### Calculated maximum atomic spin moment and gap between filled and empty levels for point defects in crystals that contain magnesium

Each row of the table is one of 16 point defects in crystals that contain magnesium, and the columns give the maximum atomic spin moment and gap between filled and empty levels. All values come from calculations with SCAN, run in VASP. The calculations use structures that had first been relaxed with r2SCAN.

| crystal | crystal structure | defect | max. spin moment of an atom (μB) | gap between filled and empty levels (eV) |
|---|---|---|---|---|
| MgV2O6 | C2/m | Mg-on-V antisite, cell of 27 atoms | 0.42 | 1.700 |
| MgZn2O3 | Imm2 | 10% Mn | 4.41 | 0.832 |
| MgAl2H8 | – | Al vacancy, sheet, cell of 43 atoms | 0.37 | 2.452 |
| Mg4TeSe3 | P-43m | Mg vacancy, cell of 31 atoms | 0.32 | 0.000 |
| MgSiO3 | Cmcm | 25% Bi | 0.42 | 0.981 |
| MgCuO3 | R-3 | Mg vacancy, cell of 39 atoms | 0.86 | 0.000 |
| MgCdS2 | P3m1 | As-doped, cell of 36 atoms | 0.29 | 0.000 |
| Mg2SiO4 | Cmc2_1 | Ga-doped, cell of 42 atoms | 0.14 | 0.000 |
| MgAl2O4 | Cmcm | Fe-doped, cell of 42 atoms | 3.63 | 1.140 |
| MgTe | wurtzite | Li interstitial, cell of 37 atoms | 0.08 | 0.067 |
| MgMnCr4Se8 | F-43m | Mg interstitial, cell of 29 atoms | 4.31 | 0.000 |
| MgO | rock salt | far pair of N dopants, cell of 32 atoms | 0.53 | 0.000 |
| MgS | wurtzite | 2.78% As | 0.33 | 0.677 |
| MgSiAs2 | I-42d | As vacancy, cell of 31 atoms | 0.11 | 0.127 |
| MgMnO2 | C2/m | Fe-doped, cell of 32 atoms | 4.49 | 1.394 |
| Mg2ZnCdS2O2 | Pm | 25% N | 0.54 | 0.000 |

Comparing the gap between filled and empty levels with the maximum atomic spin moment across the table, no clear pattern appears.